# Table of mean nearest-neighbour distance, surface energy, net spin moment per atom and density of states near the Fermi level for films that contain cobalt

The table lists the mean nearest-neighbour distance, surface energy, net spin moment per atom and density of states near the Fermi level of 15 films that contain cobalt. All values were calculated with PBEsol in the unnamed code.

```
crystal           crystal structure    film  mean nearest-neighbour distance (Å)  surface energy (J/m²)  net moment per atom (μB)  DOS within 0.2 eV of the Fermi level (states/eV per atom)
CoRu3Mo3(11-20)                 R3m   4.0 Å                                2.433                  2.824                      0.17                                                       1.25
CoCu4(100)                     C2/m  14.6 Å                                2.462                  2.093                      0.29                                                       0.79
CoCu2Ag(11-20)                P-6m2   7.8 Å                                2.433                  1.506                      0.43                                                       0.73
Al2Co3Cu3(10-10)               R-3m   4.7 Å                                2.383                  1.926                      0.45                                                       0.80
CoCu2Ru(11-20)                 P3m1   6.4 Å                                2.422                  2.453                      0.48                                                       0.96
CoW(11-20)                  WC type   4.0 Å                                2.439                  3.059                      0.64                                                       1.25
CoPt2Rh(010)                   C2/m   4.0 Å                                2.517                  2.451                      0.91                                                       1.57
KMnCoAs2(100)                 I-4m2   3.8 Å                                2.480                  1.017                      0.91                                                       0.50
MnAlCo2(110)                Heusler   9.9 Å                                2.400                  2.740                      1.05                                                       0.90
MnCoP(010)                     Pnma   3.4 Å                                2.248                  2.497                      1.11                                                       0.85
FeCo2Ni4(11-20)                R-3m   6.1 Å                                2.363                  2.748                      1.31                                                       1.20
Co6Ru(100)                     C2/m   3.9 Å                                2.360                  3.151                      1.57                                                       1.67
FeCo8Ni3(10-10)               P-31m   3.7 Å                                2.315                  2.882                      1.61                                                       1.42
MnCoNiPd(110)                  Pmm2   6.3 Å                                2.442                  1.979                      1.63                                                       0.94
FeCo6(11-20)                   R-3m   6.1 Å                                2.363                  2.880                      1.85                                                       1.15
```

In this table, the surface energy of Co6Ru(100) is the highest, at 3.151 J/m². That of KMnCoAs2(100) is the lowest, at 1.017 J/m². The density of states near the Fermi level and the surface energy tend to rise together. A higher density of states near the Fermi level usually goes with a higher surface energy.

CoPt2Rh(010) and FeCo6(11-20) break the pattern. The density of states near the Fermi level is 1.57 states/eV per atom for CoPt2Rh(010) and 1.15 states/eV per atom for FeCo6(11-20). The surface energy is 2.451 J/m² for CoPt2Rh(010) and 2.880 J/m² for FeCo6(11-20), so that of CoPt2Rh(010) is lower. A mean surface energy of 1.994 J/m² holds for the 4 crystals that contain copper. The other crystals have a mean surface energy of 2.566 J/m².